We calculated the band gaps for 14 crystals of four elements with PBE in Quantum ESPRESSO 7.5. The results are given in the table. The mean atomic mass needed no calculation of the kind described above, since it followed from the formula alone.

| crystal | structure | mean atomic mass (u) | band gap (eV) |
|---|---|---|---|
| AlInCu2Pt2 | P-6m2 | 109.84 | 0.000 |
| ZrHf2SiSe8 | Cm | 92.34 | 0.654 |
| BaSn2PbS4 | C2/m | 88.77 | 0.966 |
| Al6GaBSb8 | P-42m | 76.03 | 0.192 |
| Ba2TlCuO5 | P4/mmm | 69.18 | 0.000 |
| AlInAsP | Pm | 61.92 | 0.757 |
| CaMn2AsP | P3m1 | 51.17 | 0.000 |
| Ti4AlInO2 | P-6m2 | 45.66 | 0.000 |
| Al2BiAsO6 | Pm | 43.39 | 2.995 |
| SrCaNb2O6 | P4mm | 40.95 | 0.000 |
| Al2InP2N | I-4m2 | 40.79 | 0.261 |
| Al3InAsN3 | P3m1 | 39.09 | 0.000 |
| Al3B2As3P2 | R3m | 38.93 | 0.639 |
| HfTi2VO8 | Cm | 37.76 | 0.246 |

Knowing the mean atomic mass of a crystal in this set did not tell us much about its band gap.